Calculations with MACE-MPA-0, carried out in MACE, give the maximum shift of a host atom and defect formation energy of the 9 nitrogen vacancies in crystals that contain nitrogen listed below.

| crystal | crystal structure | defect | max. shift of a host atom (Å) | defect formation energy (eV) |
|---|---|---|---|---|
| Hf3CN2 | I4/mmm | N vacancy, cell of 29 atoms | 0.05 | 3.73 |
| SiGeN2O | Cc | N vacancy (next to 2 Ge and 1 Si), cell of 29 atoms | 0.22 | 2.72 |
| Ge2N2O | Cmc2_1 | N vacancy, cell of 29 atoms | 0.23 | 1.80 |
| WMoN2 | P3m1 | N vacancy (site 3 of 4), cell of 31 atoms | 0.08 | 1.52 |
| Zr4HfN5 | I4/m | N vacancy (next to 1 Hf and 5 Zr), cell of 29 atoms | 0.06 | 3.06 |
| Sn3N4 | P6_3/m | N vacancy (site 2 of 2), cell of 27 atoms | 0.21 | 0.43 |
| Zr6CN5 | P-3m1 | N vacancy (site 3 of 3), cell of 35 atoms | 0.07 | 2.93 |
| HfSi2GeSn2N8 | Pm | N vacancy (site 1 of 8), cell of 27 atoms | 0.27 | 0.95 |
| Ge3N4 | P31c | N vacancy (site 4 of 4), cell of 27 atoms | 0.10 | 1.70 |

In most cases, a crystal with a higher defect formation energy has a smaller maximum shift of a host atom. An exception to the tendency is found in the N vacancy in SiGeN2O and the N vacancy in WMoN2, where the defect formation energy is higher for the N vacancy in SiGeN2O (2.72 eV versus 1.52 eV) while the maximum shift of a host atom of the N vacancy in SiGeN2O is larger (0.22 Å versus 0.08 Å). The defect formation energy spans from 0.43 eV for the N vacancy in Sn3N4 up to 3.73 eV for the N vacancy in Hf3CN2.

All defects considered here are neutral. Their energies refer to atoms exchanged with the pure elements.